We look at 9 films that contain tin. The table gives their band gap, ionisation energy and electron affinity. The values were calculated in GPAW with HSE06@PBE. The atomic positions and cells had already been relaxed with r2SCAN.

| crystal | crystal structure | film | band gap (eV) | ionisation energy (eV) | electron affinity (eV) |
|---|---|---|---|---|---|
| SnPbTeSe(11-20) | R3m | 6.6 Å | 0.853 | 4.693 | 3.8 |
| Si5Sn(010) | Imm2 | 17.8 Å, H-capped | 1.094 | 4.544 | 3.5 |
| Si2SnN4(010) | P2_1/m | 7.6 Å | 1.135 | 6.411 | 5.3 |
| GeSnTeSe(11-20) | R3m | 4.2 Å | 1.378 | 5.077 | 3.7 |
| Si3Sn(100) | C2/m | 13.2 Å, H-capped | 1.445 | 4.955 | 3.5 |
| MgSnAs2(110) | I-42d | 8.6 Å | 1.487 | 5.537 | 4.0 |
| Mg2SnS3(10-10) | P-3m1 | 9.8 Å | 1.599 | 4.643 | 3.0 |
| SnO2(110) | rutile | 13.5 Å | 2.426 | 8.860 | 6.4 |
| Cs2SnCl6(110) | Fm-3m | 7.3 Å | 4.325 | 8.176 | 3.9 |

Crystals with a larger electron affinity mostly have a higher ionisation energy as well. The trend has exceptions. One is SnPbTeSe(11-20). Its electron affinity is 3.8 eV, above the 3.7 eV of GeSnTeSe(11-20). But its ionisation energy, 4.693 eV, is lower than the 5.077 eV of GeSnTeSe(11-20). The electron affinity ranges from 3.0 eV for Mg2SnS3(10-10) to 6.4 eV for SnO2(110).